The table below lists the volume per atom and density of 8 crystals of space group I4_1/amd, as calculated with PBEsol in VASP. It should be kept in mind that the mean atomic mass follows from the composition and was not calculated.

| crystal | volume per atom (Å³) | density (g/cm³) | mean atomic mass (u) |
|---|---|---|---|
| C | 5.6 | 3.6 | 12 |
| B | 7.8 | 2.3 | 11 |
| MgH2 | 11.2 | 1.3 | 9 |
| Re | 16.0 | 19.4 | 186 |
| Li | 20.0 | 0.6 | 7 |
| As2Te | 23.3 | 6.6 | 92 |
| Pb | 31.2 | 11.0 | 207 |
| K | 71.2 | 0.9 | 39 |

The density ranges from 0.6 g/cm³ for Li to 19.4 g/cm³ for Re. The data indicate that mean atomic mass and density tend to increase together. A higher mean atomic mass is mostly accompanied by a higher density. The tendency is not followed by K and B. Here K has the higher mean atomic mass, 39 u compared with 11 u, while its density of 0.9 g/cm³ is lower than the value of 2.3 g/cm³ for B. Heavier atoms would by themselves make K denser than B. They occupy more space, however (71.2 Å³ per atom against 7.8 Å³), and this accounts for its lower density.